We calculated mean nearest-neighbour distance and density for 10 crystals that contain beryllium with SevenNet-0, using SevenNet 0.13.0, and put the results in the table below. The mean atomic mass is fixed by the formula alone and isn't an output of the calculations.

```
crystal         structure  mean nearest-neighbour distance (Å)  mean atomic mass (u)  density (g/cm³)
BeGaPt2           Heusler                                2.595                   117           14.466
Zn2BeHgTe4             C2                                2.628                   106            6.034
Zn3BeSe4             P3m1                                2.397                    65            4.883
BeIn2P2S            P-6m2                                2.343                    55            3.987
Be2SiGeAs2P2           P1                                2.229                    41            3.727
Be3AsP               Pmm2                                2.181                    27            3.204
Be8S7O               Imm2                                1.961                    20            2.361
BeAl              WC type                                2.505                    18            2.348
KBe2BO3F2            R-3c                                1.610                    17            2.309
BeO           zinc blende                                1.656                    13            2.972
```

The largest mean nearest-neighbour distance in the table belongs to Zn2BeHgTe4, at 2.628 Å, and the smallest to KBe2BO3F2, at 1.610 Å. There's a general trend here: the higher the mean atomic mass, the larger the mean nearest-neighbour distance, more or less. Be2SiGeAs2P2 and BeAl don't follow the trend. The mean atomic mass of Be2SiGeAs2P2 is 41 u, that of BeAl 18 u, yet Be2SiGeAs2P2 has the smaller mean nearest-neighbour distance: 2.229 Å against 2.505 Å.